## Crystals of space group Imm2 that contain arsenic: band gap, volume per atom, density and formation energy

The table we put together listed the band gap, volume per atom, density and formation energy of 13 crystals of space group Imm2 that contain arsenic, all calculated with PBE in SIESTA 5.4.2.

```
crystal       band gap (eV)  volume per atom (Å³)  density (g/cm³)  formation energy (eV/atom)
TaNbAsP                0.00                16.931            9.311                       -0.78
Al5AsP4                1.45                21.595            2.566                       -0.62
Al3As2P                1.51                22.822            3.174                       -0.55
Al2GaAsP2              1.52                22.082            3.265                       -0.53
AlGa2As2N              0.00                18.901            4.836                       -0.40
Al2BAsP2               1.05                18.651            2.992                       -0.37
Al4In4BiAs7            0.00                27.924            4.834                       -0.29
Al2In3Sb3As2           0.00                31.418            4.828                       -0.21
Al4In4Bi3As5           0.00                30.337            5.367                       -0.17
Al2SbAs2P              0.00                26.325            3.748                       -0.16
In5Sb4As               0.00                35.514            5.312                       -0.14
Al4In4Bi7As            0.00                35.601            6.136                        0.01
In5AsN4                0.00                18.480            6.335                        0.02
```

There was a rough trend the other way round: a larger band gap tended to come with a lower density. Al2GaAsP2 and Al5AsP4 were among the cases that broke the trend. With 1.52 eV, Al2GaAsP2 had a band gap that was larger than the 1.45 eV of Al5AsP4, and still its density of 3.265 g/cm³ was higher than the 2.566 g/cm³ of Al5AsP4.